Table of mean nearest-neighbour distance, band gap and surface energy for films that contain oxygen

The following table collects the calculated mean nearest-neighbour distance, band gap and surface energy of 11 films that contain oxygen. The calculations were carried out in VASP at the r2SCAN level.

| crystal | crystal structure | film | mean nearest-neighbour distance (Å) | band gap (eV) | surface energy (J/m²) |
|---|---|---|---|---|---|
| BaO2(001) | I4/mmm | 6.8 Å | 1.8810 | 3.0 | 0.34 |
| SiGeO4(100) | P2_1 | 4.3 Å | 1.6439 | 5.1 | 0.58 |
| Ag2PdO2(010) | Immm | 6.7 Å | 2.1353 | 0.0 | 0.95 |
| Cu2O(111) | Pn-3m | 7.3 Å | 1.8374 | 0.8 | 0.99 |
| Ag2O(11-20) | CdI2 type | 7.7 Å | 2.2610 | 0.0 | 1.06 |
| GeSnO4(010) | Cmmm | 6.6 Å | 1.9186 | 1.9 | 1.15 |
| Sc2HfGeO7(010) | Cm | 4.4 Å | 1.8724 | 3.8 | 1.41 |
| TaRhO4(110) | I4_1md | 9.5 Å | 1.9225 | 0.8 | 1.55 |
| TaNO(001) | P2_1/c | 5.2 Å | 1.9170 | 2.2 | 1.60 |
| SnO2(101) | rutile | 5.3 Å | 2.0021 | 1.4 | 1.64 |
| HfSnO4(010) | Pnc2 | 4.9 Å | 1.9610 | 2.8 | 2.04 |

A larger mean nearest-neighbour distance goes, as a rule, with a smaller band gap. A counterexample is provided by HfSnO4(010) and Cu2O(111). The mean nearest-neighbour distance is 1.9610 Å for HfSnO4(010) and 1.8374 Å for Cu2O(111), so that of HfSnO4(010) is larger. The band gap is 2.8 eV for HfSnO4(010) and 0.8 eV for Cu2O(111), so that of HfSnO4(010) is larger. The largest mean nearest-neighbour distance in the table belongs to Ag2O(11-20), with 2.2610 Å, and the smallest to SiGeO4(100), with 1.6439 Å.